SevenNet 0.13.0 was used with SevenNet-0 to calculate density and volume per atom. The calculations cover 10 crystals of three elements. The table below gives the results. Mean atomic masses are taken from the chemical formulas. They are not outputs of the calculations.

```
crystal           density (g/cm³)  volume per atom (Å³)  mean atomic mass (u)
ScGa3O6 (Cm)                  5.3                11.009                  35.0
VSn3O8 (Immm)                 6.2                12.001                  44.6
Zn5CdO6 (P3m1)                5.7                13.108                  44.6
NbCrO4 (Cmcm)                 4.3                13.344                  34.8
SrNbO3 (R-3c)                 5.6                13.581                  45.7
Pd5PtSi3 (Amm2)              10.2                14.698                  90.2
GaBP2 (P3m1)                  3.8                15.628                  35.6
MnPtSe2 (P-3m1)               8.7                19.448                 102.0
Zr3TiS8 (Amm2)                4.0                19.950                  48.2
Sr4As2O (I4/mmm)              4.4                28.020                  73.8
```

For Sr4As2O, the volume per atom is 28.020 Å³. No other crystal in the table reaches this value. At the other end, ScGa3O6 has the smallest volume per atom, 11.009 Å³. The mean atomic mass and the volume per atom mostly rise together. Where the mean atomic mass is higher, the volume per atom is usually larger too.

VSn3O8 and NbCrO4 are an example of an exception. Although the mean atomic mass of VSn3O8 is higher, at 44.6 u against 34.8 u, its volume per atom is smaller, at 12.001 Å³ against 13.344 Å³. The comparison of SrNbO3 with GaBP2 gives another exception. SrNbO3 reaches the higher mean atomic mass of the two, with 45.7 u for SrNbO3 and 35.6 u for GaBP2. For volume per atom, the value of SrNbO3 is smaller, with 13.581 Å³ for SrNbO3 and 15.628 Å³ for GaBP2.